Listed below are the formation energy and volume per atom of 9 crystals that contain indium, as calculated with PBEsol using Quantum ESPRESSO. Unlike the other columns, the mean atomic mass is not obtained from the calculations but from the formula of each crystal.

```
crystal,structure,formation energy (eV/atom),mean atomic mass (u),volume per atom (Å³)
KIn9Ni2,P6/mmm,-0.147,99.2,23.42
InAgAu4,R3,-0.108,168.4,17.41
InAlN2,Pm,-0.469,42.5,10.45
In4AsP3,P-4m2,-0.200,78.4,26.02
Li7InO4,Pmmm,-1.440,18.9,11.09
ScGa2InO6,R3,-2.241,39.5,10.79
In8P7N,P3m1,-0.141,71.8,23.84
Ga5InSb5N,Pmm2,0.058,90.5,25.76
InSb,Immm,-0.024,118.3,26.62
```

The formation energies and mean atomic masses in the table are broadly correlated: crystals with a higher formation energy mostly show a higher mean atomic mass. This trend is not followed by Ga5InSb5N and InAgAu4. For Ga5InSb5N, the formation energy is 0.058 eV/atom and the mean atomic mass is 90.5 u, while for InAgAu4 they are -0.108 eV/atom and 168.4 u. Thus the formation energy of Ga5InSb5N is higher, but its mean atomic mass is lower. The highest formation energy in the table is found for Ga5InSb5N, at 0.058 eV/atom, and the lowest for ScGa2InO6, at -2.241 eV/atom.